Crystals of two elements: band gaps

Calculated values (mBJ, VASP) of the band gaps for 20 crystals of two elements follow. The crystal structures were relaxed beforehand with r2SCAN. No calculation lies behind the mean atomic mass. The formula fixes it.

| crystal | band gap (eV) | mean atomic mass (u) |
|---|---|---|
| NbAs (I4_1md) | 0.0 | 84 |
| Au2Pb (cubic Laves) | 0.0 | 200 |
| SiSn (Pmma) | 0.2 | 73 |
| Mg2Pb (antifluorite) | 0.2 | 85 |
| AgO (P2_1/c) | 0.3 | 62 |
| InAs (zinc blende) | 0.5 | 95 |
| RuP2 (Pnnm) | 0.7 | 54 |
| Ag2Te (Cmcm) | 0.9 | 114 |
| Li3Sb (I4/mmm) | 1.3 | 36 |
| Sn3N4 (P6_3/m) | 1.3 | 59 |
| Cs3Sb (Fm-3m) | 1.6 | 130 |
| CdTe (wurtzite) | 1.8 | 120 |
| WO3 (P-42_1m) | 2.3 | 58 |
| In2O3 (Ia-3) | 3.1 | 56 |
| Ge3N4 (Fd-3m) | 3.5 | 39 |
| CaH2 (Pnma) | 4.4 | 14 |
| Ga2O3 (C2/m) | 4.5 | 37 |
| Si3N4 (P6_3/m) | 5.8 | 20 |
| Y2O3 (R-3c) | 6.1 | 45 |
| SiO2 (P4_12_12) | 8.8 | 20 |

- The tendency is clear but not strict: a larger band gap usually means a lower mean atomic mass.
- The tendency fails for Cs3Sb and SiSn. Although Cs3Sb has the larger band gap (1.6 eV against 0.2 eV), its mean atomic mass is higher (130 u against 73 u).
- Averaged over the 3 crystals that contain silicon, the band gap is 4.9 eV. For the remaining crystals it is 1.9 eV.